Calculated minimum direct gap and electron affinity of films with (10-10) faces

The table below lists the minimum direct gap and electron affinity of 6 films with (10-10) faces. All values were calculated with PW91 in SIESTA 5.4.2.

```
crystal	crystal structure	film	minimum direct gap (eV)	electron affinity (eV)
Rb2SnF6(10-10)	P-3m1	10.7 Å	4.909	2.4
ZnS(10-10)	–	10 Å, S at the surface	2.488	3.6
KAgBr2(10-10)	P-3m1	11.0 Å	2.416	3.2
ZnO(10-10)	wurtzite	5.6 Å	1.540	4.5
Zn3TeS2(10-10)	–	10 Å, Te at the surface	0.887	3.3
BaNaP(10-10)	P-62m	20.4 Å	0.799	0.9
```

For these crystals, the minimum direct gap does not follow the electron affinity in any clear way. At 4.909 eV, the minimum direct gap of Rb2SnF6(10-10) is the largest in this set, while BaNaP(10-10) has the smallest minimum direct gap, 0.799 eV.